Here are 9 crystals that contain tungsten. For each one the table gives the bulk modulus, shear modulus and volume per atom. These are calculated values, from PET-MAD-S 1.6 runs in UPET 0.3.1.

<table>
<tr><th>crystal</th><th>bulk modulus (GPa)</th><th>shear modulus (GPa)</th><th>volume per atom (Å³)</th></tr>
<tr><td>WMoB8 (C2/m)</td><td>292</td><td>280.3</td><td>8.42</td></tr>
<tr><td>WMo3N4 (P2/m)</td><td>307</td><td>167.6</td><td>9.98</td></tr>
<tr><td>W4BO (I-4m2)</td><td>296</td><td>99.9</td><td>12.52</td></tr>
<tr><td>W2MoSi5Ge (P1)</td><td>193</td><td>145.3</td><td>13.53</td></tr>
<tr><td>WMo6 (Fmmm)</td><td>182</td><td>104.3</td><td>15.84</td></tr>
<tr><td>TaW2Mo3 (Pm)</td><td>195</td><td>100.3</td><td>16.16</td></tr>
<tr><td>TaNbW2 (C2/m)</td><td>180</td><td>70.4</td><td>16.93</td></tr>
<tr><td>GaW4Te8 (F-43m)</td><td>76</td><td>42.6</td><td>25.14</td></tr>
<tr><td>CsW2S6 (Fd-3m)</td><td>76</td><td>43.1</td><td>27.00</td></tr>
</table>

On the whole, a crystal with a higher shear modulus has a smaller volume per atom. This is a tendency, not a law. Compare WMo6 and W4BO. WMo6 has the higher shear modulus, 104.3 GPa against 99.9 GPa. But its volume per atom, 15.84 Å³, is larger than the 12.52 Å³ of W4BO.

5 crystals in the table contain molybdenum. Their mean shear modulus is 159.6 GPa. The rest average 64.0 GPa. The shear modulus ranges from 42.6 GPa for GaW4Te8 to 280.3 GPa for WMoB8.